Computed longitudinal speed of sound and shear modulus of crystals that contain arsenic

We calculated the longitudinal speed of sound and shear modulus of 11 crystals that contain arsenic. The method was PET-OMat-S, and the program was UPET 0.3.1. The results fill the table below.

```
crystal         structure  longitudinal speed of sound (km/s)  shear modulus (GPa)
Ga2InSbAs2           P3m1                                3.92                   25
In2B3Sb3As2            Cm                                3.66                   22
AlGa5As2P4             Cm                                5.65                   45
Al7As3P4              R3m                                6.76                   43
Al4CdAs4Se            R3m                                5.13                   34
HfVAsP               Imm2                                5.19                   67
Al2GaIn3As3P3        P31m                                4.88                   32
ZnSiSbAs       I2_12_12_1                                4.63                   35
ZnSnAsP              Pmm2                                4.63                   34
In4SbAsP2              Pm                                4.01                   25
MgCdGe2As4            I-4                                4.26                   26
```

The shear modulus and the longitudinal speed of sound tend to rise together. Where the shear modulus is higher, the longitudinal speed of sound is usually higher too. Not every crystal fits. HfVAsP has a higher shear modulus than Al7As3P4, 67 GPa against 43 GPa. Yet its longitudinal speed of sound is lower, 5.19 km/s against 6.76 km/s.